For this exercise, 15 crystals that contain copper were calculated with HSE06 in the unnamed plane-wave code, and the table gives their density of states near the Fermi level and Fermi velocity. The structures were not relaxed with the same method: that step was done earlier with r2SCAN. Keep in mind that the mean atomic mass needs no calculation of this kind, since the formula alone fixes it.

| crystal | structure | mean atomic mass (u) | DOS within 0.2 eV of the Fermi level (states/eV per atom) | mean Fermi velocity (×10⁵ m/s) |
|---|---|---|---|---|
| Nb3Cu | Cmmm | 85.6 | 0.6 | 4.988 |
| AlCuRh2 | P4/mmm | 74.1 | 0.6 | 4.460 |
| InCuAu2 | P4/mmm | 143.1 | 0.2 | 13.825 |
| CuPt3 | I4/mmm | 162.2 | 0.9 | 3.217 |
| CuAuO2 | R-3m | 73.1 | 0.3 | 4.632 |
| MgCuSn | half-Heusler | 68.9 | 0.3 | 11.725 |
| CuW | P4/mmm | 123.7 | 0.6 | 5.912 |
| NiCuAgSn | Pmmm | 87.2 | 0.3 | 9.544 |
| TiAlCuRh | F-43m | 60.3 | 0.6 | 3.892 |
| Cu3Pd | Cu3Au type | 74.3 | 0.3 | 9.587 |
| CoCuAgSn | Pmmm | 87.3 | 0.4 | 6.018 |
| TiAlCu2 | Heusler | 50.5 | 0.3 | 6.563 |
| NiCu2Pt | P4/mmm | 95.2 | 0.5 | 6.055 |
| CuPt3 | Cmmm | 162.2 | 0.6 | 6.651 |
| TiAlCuIr | F-43m | 82.7 | 0.6 | 3.688 |

The highest Fermi velocity in the table is that of InCuAu2, at 13.825 ×10⁵ m/s. At the other end stands CuPt3 (I4/mmm), with 3.217 ×10⁵ m/s. If we order the crystals by density of states near the Fermi level, the Fermi velocity mostly falls along the list.

Not every pair follows this. Although CuPt3 (Cmmm) has a higher density of states near the Fermi level than CuAuO2 (0.6 states/eV per atom against 0.3 states/eV per atom), its Fermi velocity is higher (6.651 ×10⁵ m/s against 4.632 ×10⁵ m/s). A mean Fermi velocity of 9.096 ×10⁵ m/s is found for the 3 crystals that contain tin, and one of 6.122 ×10⁵ m/s for the rest.